Below are 12 crystals that contain tin. For each one, VASP 6.6.1 calculations at the r2SCAN+D3(BJ) level give the volume per atom and density of states near the Fermi level shown.

| crystal | structure | volume per atom (Å³) | DOS within 0.2 eV of the Fermi level (states/eV per atom) |
|---|---|---|---|
| Si2Sn | P6/mmm | 19.6 | 0.51 |
| Sn2TeSe3 | P3m1 | 26.9 | 0.49 |
| Cu4SnAs4 | P-43m | 20.1 | 0.47 |
| VSnSe2S2 | Pm | 22.0 | 0.40 |
| NbSnTe4 | C2/m | 30.0 | 0.40 |
| SnTe2 | P6_3mc | 31.7 | 0.32 |
| CaLi4HgSn2 | R-3m | 19.9 | 0.32 |
| CuSnO2 | P4mm | 15.8 | 0.29 |
| ZrTaSnSe6 | P3m1 | 24.5 | 0.29 |
| TiTaSnS6 | P3m1 | 20.4 | 0.27 |
| HfSnSe4 | P2/m | 25.9 | 0.16 |
| HfSnSe2S2 | P2/m | 24.5 | 0.09 |

The volume per atom ranges from 15.8 Å³ for CuSnO2 up to 31.7 Å³ for SnTe2. The density of states near the Fermi level goes up and down with no clear dependence on the volume per atom. A similar volume per atom does not guarantee a similar density of states near the Fermi level: Cu4SnAs4 and TiTaSnS6 have 20.1 Å³ and 20.4 Å³, but 0.47 states/eV per atom and 0.27 states/eV per atom. Averaged over the 3 crystals that contain tellurium, the volume per atom comes to 29.5 Å³. The other crystals give a mean of 21.4 Å³. These calculations do not tell us whether all of these crystals can be made. Some of them exist only on paper.